## Crystals with the wurtzite structure, calculated density and lattice parameter c

This table covers 13 crystals with the wurtzite structure. Listed are density and lattice parameter c, calculated at the PET-OMat-S level with UPET 0.3.1.

```
crystal  density (g/cm³)   c (Å)
BeO                 2.94  4.4203
VN                  4.93  5.2909
CuO                 5.73  5.3404
WC                 12.69  5.8951
NbN                 6.61  6.0837
BSb                 6.00  6.1332
FeSe                5.22  6.4977
LiBr                2.82  6.7557
GeSn                5.28  7.2012
GaSb                5.29  7.2032
AlSb                4.08  7.2164
LiI                 3.33  7.4080
InSb                5.38  7.6739
```

Of all entries, InSb shows the largest lattice parameter c and BeO the smallest: 7.6739 Å against 4.4203 Å. No clear link between lattice parameter c and density appears in these data. The 4 crystals that contain antimony have a mean lattice parameter c of 7.0567 Å. The others average 6.0992 Å. Lattice parameter c shows no steady trend down the group: BSb 6.1332 Å, AlSb 7.2164 Å, GaSb 7.2032 Å, InSb 7.6739 Å.